What follows is a table of density of states near the Fermi level, degree of spin polarisation near the Fermi level and net spin moment per atom for 7 crystals that contain niobium, computed with r2SCAN+rVV10 in VASP. Only the mean atomic mass is not a calculated value here. It is taken from the formula of each crystal.

| crystal | mean atomic mass (u) | DOS within 0.2 eV of the Fermi level (states/eV per atom) | degree of spin polarisation (%) | net moment per atom (μB) |
|---|---|---|---|---|
| NbVO4 (I-4m2) | 35 | 0.29 | 84.1 | 0.33 |
| TiNbVN3 (Imm2) | 39 | 0.44 | 19.2 | 0.26 |
| Sr2NbFeO6 (P4/mmm) | 42 | 0.14 | 47.7 | 0.47 |
| Ba2NbFeO6 (P4/mmm) | 52 | 0.14 | 52.9 | 0.48 |
| NbFePb2O6 (P4/mmm) | 66 | 0.12 | 60.6 | 0.48 |
| NbCo2Ni (P4/mmm) | 67 | 0.33 | 78.0 | 0.22 |
| NbCo2Pt (P4/mmm) | 101 | 0.33 | 43.1 | 0.23 |

The net spin moment per atom and the density of states near the Fermi level mostly move in opposite directions here, with a larger net spin moment per atom usually meaning a lower density of states near the Fermi level. Compare TiNbVN3 with NbCo2Ni: the net spin moment per atom is 0.26 μB for TiNbVN3 and 0.22 μB for NbCo2Ni, so TiNbVN3 has the larger net spin moment per atom. Even so, its density of states near the Fermi level of 0.44 states/eV per atom is higher than the 0.33 states/eV per atom of NbCo2Ni. Averaged over the 3 crystals that contain iron, the net spin moment per atom is 0.48 μB. For the remaining crystals the mean is 0.26 μB.